Using the unnamed code with r2SCAN+D3(BJ), gap between filled and empty levels and change in volume per atom were computed for 14 point defects in crystals that contain niobium, and these values make up the table below.

```
crystal    crystal structure                      defect  gap between filled and empty levels (eV)  change in volume (%)
NaLiNb2O6                 R3   F-doped, cell of 40 atoms                                     0.000                   0.5
Ba3Nb2O8                R-3m  Ta-doped, cell of 26 atoms                                     5.296                   0.1
NbGaO4                  P2/c  Ta-doped, cell of 48 atoms                                     3.646                  -0.1
KNbO3                   Amm2  Ge-doped, cell of 40 atoms                                     0.000                  -2.6
NbS3                     P-1  Zr-doped, cell of 32 atoms                                     0.000                  -0.2
Mg3Nb6O11              P-3m1  Ta-doped, cell of 40 atoms                                     0.430                   0.0
K3Ta2NbO9             P4/mmm   F-doped, cell of 60 atoms                                     0.000                   0.5
NbI2O                     C2                    12.5% Ta                                     1.030                  -0.2
TaNbP2                  Imm2  Si-doped, cell of 36 atoms                                     0.000                   0.3
LaYNb2O8                  C2  Ti-doped, cell of 24 atoms                                     0.028                  -0.8
ScNbO4                  P2/c  Ca-doped, cell of 24 atoms                                     0.000                   3.0
Ca2Nb2O7               Fd-3m  Na-doped, cell of 44 atoms                                     0.255                   0.0
HfNb3O6                  R-3  Ta-doped, cell of 40 atoms                                     0.077                  -0.5
LiNbO3                   R3c                      25% Cu                                     1.392                   1.6
```

For this set, knowing change in volume per atom tells us little about gap between filled and empty levels.